The table below lists the change in volume per atom and distance to the site's neighbours of 19 point defects in crystals that contain zirconium. I calculated all values with PET-OMat-S in UPET 0.3.1.

| crystal | crystal structure | defect | change in volume (%) | mean distance to neighbours (Å) |
|---|---|---|---|---|
| Zr6CN5 | P-3m1 | 20% S | 7.60 | 2.676 |
| ZrTi3N4 | C2/m | 8.33% Pb | 4.53 | 2.405 |
| ZrHf7C8 | P4/mmm | 6.25% S | 2.40 | 2.473 |
| Li4ZrO4 | Cmcm | 12.5% N | 1.28 | 2.125 |
| BaZr2PbO6 | Pmm2 | 8.33% F | 1.20 | 2.284 |
| Zr4Hf | P-6m2 | 16.7% Y | 1.09 | 3.248 |
| Zr3Co2Ni2Si5 | Pmm2 | 25% Mn | 0.47 | 2.559 |
| Zr5HfN6 | P-6m2 | 5.56% C | 0.43 | 2.295 |
| ZrTiN2 | C2 | W-doped, cell of 32 atoms | 0.19 | 2.203 |
| Zr3Ag | P4/mmm | Cd-doped, −1% biaxial strain in the (001) plane, cell of 32 atoms | 0.14 | 3.115 |
| Zr2FeCo3 | R-3m | 12.5% Na | -0.03 | 2.910 |
| ZrAl3 | I4/mmm | 3.33% Zn | -0.12 | 2.927 |
| Zr2CN | R-3m | 12.5% Hf | -0.48 | 2.307 |
| Zr2W2C3 | R3m | V-doped, cell of 28 atoms | -0.55 | 2.053 |
| Zr5Hf3N8 | P-6m2 | 16.7% Ti | -1.02 | 2.221 |
| ZrMoN2 | P-6m2 | Ti-doped, cell of 36 atoms | -1.14 | 2.235 |
| Zr4Pd3PtSi4 | Pm | V-doped, cell of 24 atoms | -1.68 | 3.025 |
| Zr2SnC | P6_3/mmc | 25% Ge | -2.19 | 3.138 |
| ZrHf2CN2 | I4mm | 25% Ti | -2.31 | 2.265 |

In this table I find no clear relation between the change in volume per atom and the distance to the site's neighbours.